## Crystals of two elements: calculated electronic permittivity and band gap

The table lists the electronic permittivity and band gap of 9 crystals of two elements, calculated with PBEsol+D3(BJ) in Quantum ESPRESSO. Prior to these calculations, the structures had been relaxed with PBEsol.

```
crystal,structure,electronic relative permittivity,band gap (eV)
SiO2,I4_1/amd,3.271,6.06
SiO2,fluorite,4.367,1.91
SiO2,rutile,3.482,5.35
SiO2,P3_221,2.489,5.73
AlP,zinc blende,8.336,1.45
SiO2,P3_121,2.488,5.72
ZnS,zinc blende,6.091,2.08
Si3N4,P6_3/m,4.311,4.18
GaN,wurtzite,5.896,1.92
```

The largest band gap in the table is found for SiO2 (I4_1/amd) (6.06 eV), the smallest for AlP (1.45 eV). Crystals with a larger band gap tend to have a lower electronic permittivity, though not without exceptions. An exception is seen for SiO2 (I4_1/amd) and SiO2 (P3_121): SiO2 (I4_1/amd) has the larger band gap of the two (6.06 eV against 5.72 eV), yet its electronic permittivity is higher (3.271 against 2.488). A mean band gap of 4.83 eV is obtained for the 6 crystals that contain silicon, compared with 1.82 eV for the rest.

Band gaps calculated with PBEsol+D3(BJ) are usually smaller than measured ones.